Using PET-OMAD-S as implemented in UPET, we computed the formation energy and Poisson's ratio of 18 crystals that contain vanadium. The table below summarizes these values.

| crystal | structure | formation energy (eV/atom) | Poisson's ratio |
|---|---|---|---|
| TaV3 | Fm-3m | 0.04 | 0.4686 |
| VW | CsCl type | -0.09 | 0.3800 |
| VZn3N3 | P6_3/mmc | -0.24 | 0.3405 |
| V2SiGe | Pmmm | -0.26 | 0.3107 |
| TaVAl6 | Cmmm | -0.28 | 0.2138 |
| TiVGa5 | Pmc2_1 | -0.33 | 0.2376 |
| ZrVWC2 | R3m | -0.44 | 0.2951 |
| NbVC2 | C2/m | -0.53 | 0.2659 |
| Ti2NbVPdSi3 | Pmmm | -0.55 | 0.3328 |
| TaNbVC2 | R3m | -0.57 | 0.2909 |
| VPt | Pmma | -0.58 | 0.2914 |
| HfTi2VSi8 | Pm | -0.59 | 0.2238 |
| Hf2TaVC2 | Cm | -0.59 | 0.2924 |
| TiVB2 | Amm2 | -0.90 | 0.1677 |
| VP | NiAs type | -0.92 | 0.2090 |
| Ti3VCN | Imm2 | -1.01 | 0.2504 |
| Ti2VB6 | R-3m | -1.02 | 0.1279 |
| Zr2VN3 | P-3m1 | -1.64 | 0.2880 |

Crystals with a higher Poisson's ratio tend to have a higher formation energy as well. Compare Hf2TaVC2 with TaVAl6. The Poisson's ratio is higher for Hf2TaVC2 (0.2924 against 0.2138), but the formation energy of Hf2TaVC2 is lower (-0.59 eV/atom against -0.28 eV/atom). The same kind of exception also appears for VPt and TiVGa5, where the higher Poisson's ratio belongs to VPt (0.2914 against 0.2376) and yet the formation energy of VPt is lower, at -0.58 eV/atom compared with -0.33 eV/atom for TiVGa5. The Poisson's ratio of Hf2TaVC2 (0.2924) is close to that of Zr2VN3 (0.2880), whereas their formation energy is clearly different (-0.59 eV/atom and -1.64 eV/atom).

Whether all of these crystals can be made is not something these calculations reveal, and some of them have so far existed only on paper.